Calculated surface energy, density of states near the Fermi level and work function of films that contain hydrogen

This table holds 9 films that contain hydrogen. The surface energy, density of states near the Fermi level and work function shown for each were calculated with PBEsol in VASP 6.6.1.

| crystal | crystal structure | film | surface energy (J/m²) | DOS within 0.2 eV of the Fermi level (states/eV per atom) | work function (eV) |
|---|---|---|---|---|---|
| ZrCoH3(010) | Cmcm | 15.4 Å | 2.53 | 0.452 | 4.8 |
| TiH2(101) | I4/mmm | 12.6 Å | 1.54 | 0.507 | 4.2 |
| NbH(001) | I4/mmm | 7.9 Å | 2.67 | 0.804 | 3.8 |
| TaVH(010) | Cm | 8.1 Å | 2.86 | 0.859 | 3.8 |
| HfH2(100) | I4/mmm | 6.9 Å | 2.12 | 0.331 | 3.3 |
| Li4RhH4(001) | I4/m | 6.0 Å | 0.73 | 0.184 | 3.2 |
| AcH2(111) | fluorite | 10.1 Å | 0.65 | 0.205 | 2.5 |
| ScH2(110) | fluorite | 6.7 Å | 1.42 | 0.277 | 2.2 |
| LuH2(110) | fluorite | 8.8 Å | 1.42 | 0.227 | 2.0 |

The density of states near the Fermi level ranges from 0.184 states/eV per atom for Li4RhH4(001) up to 0.859 states/eV per atom for TaVH(010). I see a tendency for surface energy and density of states near the Fermi level to go up together, with some exceptions. Compare ZrCoH3(010) with TiH2(101): with surface energy values of 2.53 J/m² and 1.54 J/m², the surface energy of ZrCoH3(010) is higher. Its density of states near the Fermi level, however, is lower, at 0.452 states/eV per atom against 0.507 states/eV per atom.